## Crystals that contain magnesium: Drude plasma energy, maximum zone-centre phonon frequency without LO shift and density

The table below lists Drude plasma energy, maximum zone-centre phonon frequency without LO shift and density for 12 crystals that contain magnesium, calculated with PBEsol in the unnamed plane-wave code.

```
crystal               Drude plasma energy (eV)  max. phonon at Γ, no LO shift (cm⁻¹)  density (g/cm³)
MgNi3C (Pm-3m)                            3.36                                598.55            6.571
Li2Mg (cubic Laves)                       6.59                                492.42            1.075
Mg2InN (R-3m)                             5.03                                486.89            4.385
Mg2Ni3B (R-3m)                            3.98                                419.59            5.704
MgAlSi (P4/nmm)                           6.98                                362.47            2.462
LiMg2P2 (I4/mmm)                          3.80                                345.25            2.021
NaMgGe (P4/nmm)                           3.98                                282.57            2.844
MgZr3 (I4/mmm)                            2.50                                269.90            5.721
BaMg4 (I4/mmm)                            5.00                                229.72            2.513
LaMg (CsCl type)                          3.83                                203.91            4.546
Mg2Sb (antifluorite)                      6.44                                186.54            3.525
Ba3MgO (Pm-3m)                            3.37                                138.42            4.521
```

There is a tendency for the Drude plasma energy to go down as the density goes up, with some exceptions. Mg2InN and LiMg2P2 go against this tendency. Mg2InN has the higher density (4.385 g/cm³ against 2.021 g/cm³), yet its Drude plasma energy is higher (5.03 eV against 3.80 eV). MgAlSi has the highest Drude plasma energy here, at 6.98 eV, and MgZr3 the lowest, at 2.50 eV.